**Table of band gaps for crystals of three elements**

Calculated values only: band gaps of 10 crystals of three elements, obtained with Quantum ESPRESSO at the TPSS level. Before these calculations, all structures had been relaxed using PBE. The mean atomic mass is not a calculated result. It follows directly from the formula.

```
crystal          structure  band gap (eV)  mean atomic mass (u)
Ta2OsMo            Heusler           0.00                162.02
YZr2Hf                Pmm2           0.00                112.46
LaAlO3                P3m1           2.28                 42.78
CaMgF4                Cmmm           7.22                 23.40
Ti2Si3C5              P3m1           1.09                 24.00
MgZnBr4               Cmmm           2.47                 68.22
NiAgMo2               Pmm2           0.00                 89.62
Ba2SrO3              P-3m1           2.62                 68.38
YAlO3     cubic perovskite           2.97                 32.78
KMnI3             P6_3/mmc           2.32                 94.95
```

A higher mean atomic mass tends to come with a smaller band gap in this set. Ba2SrO3 and Ti2Si3C5 go against this: Ba2SrO3 has the higher mean atomic mass (68.38 u against 24.00 u), yet its band gap is larger, 2.62 eV against 1.09 eV.